## Calculated mean nearest-neighbour distance and density for crystals that contain rhodium

Here we list mean nearest-neighbour distance and density for 11 crystals that contain rhodium. The calculations used PBEsol and were run in the unnamed code. The mean atomic mass is given by the formula of each crystal. It is not a result of the calculations.

| crystal | structure | mean atomic mass (u) | mean nearest-neighbour distance (Å) | density (g/cm³) |
|---|---|---|---|---|
| TiAlRhIr | P4mm | 92 | 2.6233 | 11.0 |
| V4Fe7RhSi4 | P-43m | 51 | 2.3973 | 7.6 |
| RhIr3 | P-6m2 | 170 | 2.6939 | 20.2 |
| Pt3Rh5 | I4/mmm | 137 | 2.7091 | 16.2 |
| CuRh | Pmmn | 83 | 2.5643 | 10.9 |
| Ta3Rh | Pm-3n | 161 | 2.6302 | 16.1 |
| SrRh2 | cubic Laves | 98 | 2.8497 | 8.8 |
| LaRhO3 | Pnma | 58 | 2.1064 | 7.9 |
| RhMo | P4/mmm | 99 | 2.7117 | 11.6 |
| Ti2Al2Cu2PtRh | P-4m2 | 72 | 2.6146 | 8.6 |
| Rh2SiGe | Pmc2_1 | 77 | 2.4232 | 9.0 |

Crystals with a larger mean nearest-neighbour distance mostly have a higher mean atomic mass as well. There are exceptions. One exception is SrRh2. It has a larger mean nearest-neighbour distance than RhIr3 (2.8497 Å against 2.6939 Å), but its mean atomic mass is lower (98 u against 170 u).

RhMo and Ta3Rh are another exception. RhMo has the larger mean nearest-neighbour distance (2.7117 Å against 2.6302 Å), but its mean atomic mass is lower: 99 u against 161 u. Ta3Rh and Ti2Al2Cu2PtRh are close in mean nearest-neighbour distance, with 2.6302 Å and 2.6146 Å. Still, their values of mean atomic mass are far apart, 161 u and 72 u.